**Fermi velocity, density of states near the Fermi level and volume per atom of crystals that contain palladium**

Below are calculated Fermi velocity, density of states near the Fermi level and volume per atom for 12 crystals that contain palladium. Method: SCAN, program: GPAW 26.7.0. The mean atomic mass column isn't a calculated result. It follows directly from the formula.

| crystal | mean atomic mass (u) | mean Fermi velocity (×10⁵ m/s) | DOS within 0.2 eV of the Fermi level (states/eV per atom) | volume per atom (Å³) |
|---|---|---|---|---|
| BePd (CsCl type) | 57.7 | 6.17 | 0.386 | 11.00 |
| FePd (CsCl type) | 81.1 | 3.49 | 0.998 | 13.93 |
| PdSb (NiAs type) | 114.1 | 8.02 | 0.432 | 20.30 |
| Li2GaPd (F-43m) | 47.5 | 9.09 | 0.339 | 13.58 |
| MgPd (CsCl type) | 65.4 | 8.01 | 0.435 | 15.42 |
| VPd3 (Cu3Au type) | 92.6 | 3.06 | 0.772 | 14.49 |
| ScPd3 (Cu3Au type) | 91.1 | 4.00 | 0.602 | 15.59 |
| LaPd3 (Cu3Au type) | 114.5 | 7.88 | 0.231 | 18.49 |
| Li2InPd (F-43m) | 58.8 | 9.37 | 0.349 | 15.77 |
| Li2PdSb (F-43m) | 60.5 | 8.53 | 0.293 | 15.57 |
| Li2AlPd (F-43m) | 36.8 | 8.90 | 0.346 | 13.69 |
| AlInPd (half-Heusler) | 82.7 | 12.05 | 0.355 | 19.17 |

- The volume per atom runs from 11.00 Å³ for BePd up to 20.30 Å³ for PdSb.
- As a rule, though with exceptions, the mean atomic mass is higher where the volume per atom is larger.
- Compare Li2InPd and VPd3: Li2InPd has a volume per atom of 15.77 Å³ and VPd3 one of 14.49 Å³, so Li2InPd has the larger volume per atom. Its mean atomic mass is lower, though: 58.8 u for Li2InPd, 92.6 u for VPd3.
- Li2PdSb and FePd are another exception: Li2PdSb has the larger volume per atom (15.57 Å³ against 13.93 Å³), yet its mean atomic mass is lower (60.5 u against 81.1 u).
- Going down the group in Li2AlPd 13.69 Å³, Li2GaPd 13.58 Å³, Li2InPd 15.77 Å³, the volume per atom doesn't move in one direction all the way.
- With volume per atom values of 13.93 Å³ and 13.69 Å³, FePd and Li2AlPd are almost level. Their mean atomic mass is not, at 81.1 u for FePd and 36.8 u for Li2AlPd.